The table below covers 10 crystals that contain aluminium. The minimum direct gaps in it were calculated with G0W0@PBE, using ABINIT 10.8.3. The structures weren't relaxed again. They had been relaxed with PBE before. The mean atomic mass isn't something we calculated. It follows directly from the formula.

```
crystal          minimum direct gap (eV)  mean atomic mass (u)
AlPO4 (I-4)                        8.731                  20.3
TaAlO4 (P-4m2)                     4.634                  45.3
AlN (P6_3/mmc)                     4.576                  20.5
Al2GaN3 (P3m1)                     3.962                  27.6
GaAlN2 (P4/mmm)                    2.905                  31.2
Al2GaP3 (P3m1)                     2.768                  36.1
YAlInN3 (P3m1)                     2.491                  45.5
Al2GaAs3 (P3m1)                    1.454                  58.1
Al2GaSb3 (P3m1)                    0.822                  81.5
Al2SbP (P3m1)                      0.797                  51.7
```

For minimum direct gap, the two ends are AlPO4 at 8.731 eV and Al2SbP at 0.797 eV. A crystal with a larger minimum direct gap here usually has a lower mean atomic mass, though it isn't a strict rule. Against the trend, TaAlO4 has a larger minimum direct gap than Al2GaN3, 4.634 eV against 3.962 eV, and a mean atomic mass that is higher, 45.3 u against 27.6 u.